The following table gives the calculated electron affinity, band gap and ionisation energy for each of 12 films with (110) faces. All values were obtained with r2SCAN in the unnamed code. It should be mentioned that the crystal structures had been relaxed with PBE before these values were calculated.

```
crystal            crystal structure                    film  electron affinity (eV)  band gap (eV)  ionisation energy (eV)
TaAgS3(110)                     Cmcm                  13.2 Å                    5.57          0.215                     5.8
Sn4PbTe4Se(110)                 I4mm                   9.6 Å                    3.81          0.648                     4.5
InAs(110)                zinc blende                   6.5 Å                    4.36          0.783                     5.1
InCuSe2(110)                   I-42d                   8.3 Å                    4.37          0.785                     5.2
Si2GeC(110)                   Pmc2_1                  15.1 Å                    4.30          0.794                     5.1
Cu2P2O7(110)                    C2/m                   5.2 Å                    6.43          0.968                     7.4
Na5La3Sm2O10(110)                  –  8 Å, Sm at the surface                    2.48          1.006                     3.5
GeSn(110)                zinc blende         6.6 Å, H-capped                    3.72          1.101                     4.8
Na5La3Dy2O10(110)                  –  8 Å, Dy at the surface                    1.75          1.360                     3.1
Ba2ZnMoO6(110)                 Fm-3m                   8.7 Å                    3.80          1.866                     5.7
GeO2(110)                     rutile                   6.3 Å                    6.20          2.274                     8.5
V2Cd2O7(110)                    C2/m                  16.6 Å                    4.56          2.918                     7.5
```

A larger electron affinity is generally accompanied by a higher ionisation energy in this table. One exception is InAs(110). Its electron affinity of 4.36 eV exceeds the 3.80 eV of Ba2ZnMoO6(110), while its ionisation energy, at 5.1 eV, is lower than that of Ba2ZnMoO6(110), at 5.7 eV. Among these crystals, GeO2(110) has the highest ionisation energy and Na5La3Dy2O10(110) the lowest.